## Computed bulk modulus, volume per atom, elastic constant C33 and elastic constant C44 for a set of crystals of two elements

For 11 crystals of two elements, the bulk modulus, volume per atom, elastic constant C33 and elastic constant C44 given below were obtained from PBEsol calculations performed with the unnamed code.

```
crystal          bulk modulus (GPa)  volume per atom (Å³)  C33 (GPa)  C44 (GPa)
RhRu3 (P-6m2)                333.06                 13.37        657        161
IrSn (P6/mmm)                175.45                 19.59        321         71
ThAs2 (P4/nmm)               100.52                 23.30        132         33
CoMo2 (I4/mcm)               285.04                 13.61        470        135
MgAl (R-3m)                   55.49                 19.11         98         25
SiO2 (rutile)                291.36                  7.85        715        239
InI (NiAs type)               16.73                 39.46         30         14
Ta2Ni (I4/mcm)               233.94                 15.21        401         95
Al3Cd (P-6m2)                 74.77                 17.59        104         27
Si13Ge (R3)                   92.10                 20.21        189         55
La2O3 (P-4m2)                 97.18                 18.15        162         24
```

As a rule, though not without exceptions, crystals whose volume per atom is larger have a lower elastic constant C33. One departure from the trend involves IrSn and Al3Cd: IrSn has the larger volume per atom of the two (19.59 Å³ versus 17.59 Å³) but the higher elastic constant C33 (321 GPa versus 104 GPa). Another departure concerns ThAs2, whose volume per atom of 23.30 Å³ exceeds the 19.11 Å³ of MgAl, while its elastic constant C33 of 132 GPa is higher than the 98 GPa obtained for MgAl. Of all entries, InI shows the largest volume per atom, 39.46 Å³, and SiO2 the smallest, 7.85 Å³.